# Status of the bulk modulus, Poisson's ratio and density calculations for crystals that contain copper

The table below lists the bulk modulus, Poisson's ratio and density I have calculated so far for 15 crystals that contain copper, using PET-OMat-S in UPET 0.3.1. The column of mean atomic mass is derived from the formula of each crystal rather than calculated.

| crystal | bulk modulus (GPa) | Poisson's ratio | mean atomic mass (u) | density (g/cm³) |
|---|---|---|---|---|
| Li2CuMo2O8 (P-1) | 69 | 0.2500 | 31 | 4.5 |
| CoNiCu2 (Imm2) | 171 | 0.3266 | 61 | 9.0 |
| Al2NiCu (P-6m2) | 123 | 0.2668 | 44 | 5.6 |
| InCuSn2 (P-3m1) | 42 | 0.3652 | 104 | 7.1 |
| BeCu2GeTe2Se2 (C2) | 56 | 0.2871 | 78 | 5.5 |
| Al2Cu2Pt (R3m) | 126 | 0.3413 | 75 | 8.9 |
| Mn2CoCuGeSn (P3m1) | 94 | 0.3629 | 71 | 8.3 |
| MnInNiCu (P4/mmm) | 118 | 0.3883 | 73 | 8.5 |
| TaAlCoCu (P4mm) | 166 | 0.3070 | 83 | 10.2 |
| TiAlCu6 (Pmm2) | 138 | 0.3471 | 57 | 7.5 |
| Ti2NiCu (P4/nmm) | 137 | 0.2992 | 54 | 6.5 |
| TiCuRu2 (P4/mmm) | 205 | 0.3204 | 78 | 9.5 |
| CuAgHgGeSe4 (Aem2) | 49 | 0.3530 | 95 | 6.1 |
| AlCoCuPt (P4mm) | 166 | 0.3467 | 86 | 11.1 |
| Cu6Au (R-3m) | 140 | 0.3700 | 83 | 10.6 |

The bulk modulus ranges from 42 GPa for InCuSn2 to 205 GPa for TiCuRu2. On the whole, a higher bulk modulus is mostly found in the crystals whose density is higher.

The trend fails for InCuSn2 and Li2CuMo2O8. InCuSn2 leads in density, 7.1 g/cm³ to 4.5 g/cm³, and yet its bulk modulus of 42 GPa is lower than the 69 GPa of Li2CuMo2O8. Averaged over the 3 crystals that contain germanium, the bulk modulus is 66 GPa. For the rest it is 133 GPa. I compared Al2NiCu and BeCu2GeTe2Se2, whose density is almost the same at 5.6 g/cm³ and 5.5 g/cm³. Their bulk modulus, however, is clearly different, 123 GPa for the first and 56 GPa for the second.

I should add that these calculations say nothing about whether every one of these crystals can be made. Some exist only on paper.